Minimum direct gap, minimum optical phonon frequency, volume per atom and maximum zone-centre phonon frequency without LO shift calculated for crystals that contain sulfur

For 8 crystals that contain sulfur, the minimum direct gap, minimum optical phonon frequency, volume per atom and maximum zone-centre phonon frequency without LO shift are given in the following table. The values were obtained from calculations with N12 in VASP 6.6.1.

```
crystal    structure  minimum direct gap (eV)  min. optical phonon at Γ (cm⁻¹)  volume per atom (Å³)  max. phonon at Γ, no LO shift (cm⁻¹)
Cu2ZnSnS4      I-42m                      0.4                             79.1                  19.5                                350.55
AgGaS2         I-42d                      1.5                             41.8                  21.0                                356.69
AlAgSiS4         I-4                      3.4                             66.1                  21.5                                531.87
MgZnS2          R-3m                      2.4                             81.8                  22.2                                466.67
CaS2            Immm                      1.8                            140.4                  22.6                                492.72
MgHgS2          R-3m                      2.1                             80.7                  23.6                                380.70
SrS2            Immm                      1.7                            115.8                  25.8                                492.67
BaS2            Immm                      1.5                             97.8                  29.6                                492.31
```

As a rule, crystals with a higher minimum optical phonon frequency are seen to have a larger volume per atom as well, although there are exceptions. The trend does not hold everywhere. Compared with BaS2, CaS2 has a higher minimum optical phonon frequency (140.4 cm⁻¹ against 97.8 cm⁻¹), but its volume per atom is smaller (22.6 Å³ against 29.6 Å³). The series CaS2 22.6 Å³, SrS2 25.8 Å³, BaS2 29.6 Å³ shows what happens when one element is moved down its group of the periodic table: the volume per atom increases at every step.